The table below lists the band gap and electron affinity of 6 films with (11-20) faces, all calculated with PBEsol in the unnamed code.

```json
[
  {"crystal": "BaNiF6(11-20)", "crystal structure": "–", "film": "11 Å, F at the surface", "band gap (eV)": 1.07, "electron affinity (eV)": 7.2},
  {"crystal": "Ga2AsN(11-20)", "crystal structure": "R3m", "film": "7.1 Å", "band gap (eV)": 0.52, "electron affinity (eV)": 4.4},
  {"crystal": "AlGa2InSb4(11-20)", "crystal structure": "R3m", "film": "11.0 Å", "band gap (eV)": 0.48, "electron affinity (eV)": 4.1},
  {"crystal": "In5P3N2(11-20)", "crystal structure": "R3m", "film": "3.9 Å", "band gap (eV)": 1.56, "electron affinity (eV)": 3.9},
  {"crystal": "Al4GaSb5(11-20)", "crystal structure": "R3m", "film": "4.3 Å", "band gap (eV)": 1.30, "electron affinity (eV)": 3.8},
  {"crystal": "Sc2AlCu3O6(11-20)", "crystal structure": "–", "film": "10 Å, Al at the surface", "band gap (eV)": 2.19, "electron affinity (eV)": 3.1}
]
```

In this set, Sc2AlCu3O6(11-20) has the largest band gap, 2.19 eV, and AlGa2InSb4(11-20) the smallest, 0.48 eV. There is a general tendency for the band gap to be smaller when the electron affinity is larger, but it is a tendency, not a strict rule. For BaNiF6(11-20) and AlGa2InSb4(11-20), the electron affinity is 7.2 eV and 4.1 eV, and the band gap is 1.07 eV and 0.48 eV. Here the crystal with the larger electron affinity has the larger band gap, against the tendency. The mean band gap is 0.77 eV for the 3 crystals that contain gallium and 1.61 eV for all the others.